The table lists the formation energy, density of states near the Fermi level, density and mean nearest-neighbour distance of 13 crystals that contain carbon, calculated with PBE in VASP.

| crystal | structure | formation energy (eV/atom) | DOS within 0.2 eV of the Fermi level (states/eV per atom) | density (g/cm³) | mean nearest-neighbour distance (Å) |
|---|---|---|---|---|---|
| InBC | P-6m2 | 0.42 | 0.255 | 6.1 | 2.05 |
| Hf5CN4 | R-3m | −1.63 | 0.306 | 13.5 | 2.27 |
| YZn3C2 | P6/mmm | 0.62 | 0.418 | 6.5 | 2.38 |
| TiMoC | I-4m2 | −0.43 | 0.594 | 6.6 | 2.05 |
| LuRe2SiC | Cmcm | −0.43 | 0.437 | 12.7 | 2.20 |
| Ti4VC5 | R-3m | −0.82 | 0.263 | 5.1 | 2.14 |
| NbSi3C4 | Cmmm | 0.40 | 0.218 | 5.0 | 2.05 |
| Na6CO | P-6m2 | 0.16 | 0.330 | 1.9 | 2.54 |
| YNi2P2C | I4/mmm | −0.61 | 0.509 | 5.7 | 2.04 |
| Hf2TaC2N | P3m1 | −1.11 | 0.269 | 13.4 | 2.25 |
| HfVWC3 | P3m1 | −0.43 | 0.462 | 11.7 | 2.17 |
| NbAlWC | P6_3mc | −0.32 | 0.415 | 9.4 | 2.31 |
| MoC2 | P6_222 | 1.17 | 0.354 | 7.6 | 2.14 |

Across these entries, density of states near the Fermi level and density vary without a clear connection.